### Comparing shear modulus, formation energy and longitudinal speed of sound among crystals of space group R-3

Using MACE with MACE-MPA-0, the shear modulus, formation energy and longitudinal speed of sound were calculated for 11 crystals of space group R-3, and the results are gathered in the table.

```
crystal        shear modulus (GPa)  formation energy (eV/atom)  longitudinal speed of sound (km/s)
LaMg2SbO6                       74                      -2.570                               6.759
Nd2AlGaO6                       91                      -3.093                               6.553
Cd4SiGeSn2O12                   79                      -1.640                               6.228
Na2TaNbO6                       53                      -2.694                               6.028
LaZn2SbO6                       46                      -2.127                               5.695
Ca2LaIrO6                       46                      -2.445                               5.551
MgNi4S6                         28                      -0.424                               5.455
MgTiBi2O6                       61                      -2.210                               4.881
La2TiSnO6                       24                      -2.952                               4.615
Pd3PtSe8                        25                      -0.268                               3.679
RbSn2Sb3O12                     22                      -1.513                               3.538
```

Looking down the table, the crystals with a higher longitudinal speed of sound mostly show a higher shear modulus as well. Not every crystal follows this pattern. Compare LaZn2SbO6 and MgTiBi2O6, whose longitudinal speed of sound values are 5.695 km/s and 4.881 km/s, respectively. Although the longitudinal speed of sound of LaZn2SbO6 is higher, its shear modulus (46 GPa) is lower than that of MgTiBi2O6 (61 GPa). At one end of the range sits Nd2AlGaO6, with a shear modulus of 91 GPa. At the other end is RbSn2Sb3O12, with 22 GPa.